### Computed electron affinity and minimum direct gap for films that contain sulfur

Collected here are the electron affinity and minimum direct gap of 7 films that contain sulfur. None of the values is taken from experiment, since each was obtained in a WC calculation with PySCF. As a preliminary step, the crystal structures had been relaxed with PBE, and these structures were then used unchanged.

| crystal | crystal structure | film | electron affinity (eV) | minimum direct gap (eV) |
|---|---|---|---|---|
| Li2S(110) | antifluorite | 8.1 Å | 1.8 | 3.682 |
| GeSnTeS(010) | Cm | 4.2 Å | 3.8 | 1.335 |
| Ge2TeS(010) | Cm | 8.1 Å | 3.9 | 1.083 |
| Ge4SnTe4S(010) | Cm | 8.4 Å | 4.0 | 0.877 |
| Zn3Se2S(110) | – | 12 Å, S at the surface | 4.1 | 1.507 |
| BaAg2SnS4(001) | I222 | 12.5 Å | 4.2 | 0.795 |
| In2S3(10-11) | R-3c | 11.0 Å | 5.5 | 0.799 |

The minimum direct gap and the electron affinity broadly move in opposite directions, so that crystals whose minimum direct gap is larger usually have a smaller electron affinity. An exception to the trend appears when Zn3Se2S(110) is compared with Ge2TeS(010). The minimum direct gap of Zn3Se2S(110), 1.507 eV, is larger than that of Ge2TeS(010), 1.083 eV, and still its electron affinity is larger, 4.1 eV against 3.9 eV. The electron affinity of In2S3(10-11), 5.5 eV, is the largest in the set, whereas that of Li2S(110), 1.8 eV, is the smallest.